What follows is a table of mean nearest-neighbour distance and density for 16 crystals of space group R-3m, computed with r2SCAN+D4 in the unnamed plane-wave code. The column for mean atomic mass doesn't depend on the calculations at all, only on the formula.

```
crystal     mean nearest-neighbour distance (Å)  mean atomic mass (u)  density (g/cm³)
CsS2O6                                   1.8196                 32.56             4.91
GaCuO2                                   1.8794                 41.32             6.36
LiAlO2                                   1.9510                 16.48             3.46
AlCuO2                                   2.0092                 30.63             5.56
Zn2GaIn3O8                               2.0338                 48.07             6.64
Mg2GaIn3O8                               2.0364                 42.20             5.80
CsTe2O6                                  2.0710                 53.79             5.70
Mg3ZnO4                                  2.0979                 25.29             4.50
InAlN2                                   2.1344                 42.45             6.82
MgS2                                     2.2501                 29.48             2.42
NaInS2                                   2.6965                 50.48             4.05
Ag2Bi2SeS3                               2.7936                101.11             7.42
AgBiSe2                                  2.8824                118.70             8.05
Bi2Te2S                                  3.0191                141.04             7.28
Bi2Te2Se                                 3.0546                150.43             7.50
Li                                       3.0740                  6.94             0.55
```

By and large, the mean atomic mass is higher for crystals whose density is higher. An exception shows up with GaCuO2, whose density of 6.36 g/cm³ is higher than that of NaInS2 (4.05 g/cm³). Its mean atomic mass, 41.32 u, is nonetheless lower than the 50.48 u of NaInS2. The reason NaInS2 is less dense than GaCuO2 despite its heavier atoms is the volume per atom, 20.7 Å³ for NaInS2 against 10.8 Å³ for GaCuO2. Since density is mass divided by that volume, the larger volume wins. Mean density: 7.56 g/cm³ for the 4 crystals that contain bismuth, 4.73 g/cm³ for all the others. Calculations like these do not show whether all of these crystals can actually be made, and some exist only on paper.